Calculated volume per atom and lattice parameter b for crystals of space group Pmmm

Here you find 6 crystals of space group Pmmm, each with its volume per atom and lattice parameter b. These numbers come from revPBE calculations run in Quantum ESPRESSO.

```
crystal  volume per atom (Å³)  b (Å)
TaAlB4                  8.880   3.33
TiNbCu2                14.917   3.92
NbAlB4                  8.900   3.32
TiCu2Mo                14.189   3.95
VAlB4                   8.110   3.14
TiTaCu2                14.925   3.89
```

Crystals with a larger volume per atom mostly have a larger lattice parameter b as well. TiTaCu2 and TiCu2Mo go against this tendency. With a volume per atom of 14.925 Å³, TiTaCu2 is above TiCu2Mo (14.189 Å³), while the lattice parameter b of TiTaCu2, 3.89 Å, is smaller than that of TiCu2Mo, 3.95 Å.